**Electron affinity, ionisation energy and band gap of films with (11-20) faces**

For 14 films with (11-20) faces, the table gives the electron affinity, ionisation energy and band gap as calculated with HSE06@PBE in GPAW 26.7.0. We relax the crystal structures with PBEsol before these calculations.

```
crystal           crystal structure             film  electron affinity (eV)  ionisation energy (eV)  band gap (eV)
LiAlO2(11-20)                  R-3m            8.4 Å                   1.961                    7.14          5.178
MgO2(11-20)                    R-3m            4.8 Å                   1.937                    5.61          3.673
MgTe(11-20)                wurtzite           11.4 Å                   2.894                    6.33          3.440
AlInO3(11-20)                   R3c           10.3 Å                   4.467                    7.85          3.380
CdTe(11-20)                wurtzite            4.6 Å                   3.006                    5.98          2.972
ZnTe(11-20)                wurtzite            8.5 Å                   2.854                    5.82          2.971
BaZrS3(11-20)                  P3m1            8.9 Å                   2.256                    4.95          2.692
Si2Sn(11-20)                   P3m1  4.1 Å, H-capped                   2.717                    5.40          2.679
ZnHgSeS(11-20)                  R3m            6.1 Å                   4.060                    6.28          2.225
Al2GaAsP2(11-20)               P3m1            7.8 Å                   4.018                    5.90          1.881
Si3Ge(11-20)                    R3m  9.7 Å, H-capped                   3.304                    4.95          1.648
GaAlAs2(11-20)                  R3m           14.0 Å                   4.086                    5.48          1.396
K4PdPt(11-20)                  R-3m            5.4 Å                   1.708                    2.94          1.230
K4ZnP2(11-20)                  R-3m           11.2 Å                   1.941                    3.16          1.223
```

LiAlO2(11-20) shows the largest band gap in the table, at 5.178 eV, while K4ZnP2(11-20) has the smallest, at 1.223 eV. Most crystals that have a higher ionisation energy also show a larger band gap. Compare ZnHgSeS(11-20) with MgO2(11-20): ZnHgSeS(11-20) has the higher ionisation energy, 6.28 eV against 5.61 eV, while its band gap of 2.225 eV is smaller than the 3.673 eV of MgO2(11-20). Al2GaAsP2(11-20) and BaZrS3(11-20) likewise go against it. With 5.90 eV, Al2GaAsP2(11-20) has a higher ionisation energy than BaZrS3(11-20) with 4.95 eV, yet the band gap of Al2GaAsP2(11-20) (1.881 eV) is smaller than that of BaZrS3(11-20) (2.692 eV). The 3 crystals that contain oxygen have a mean band gap of 4.077 eV, the others one of 2.214 eV.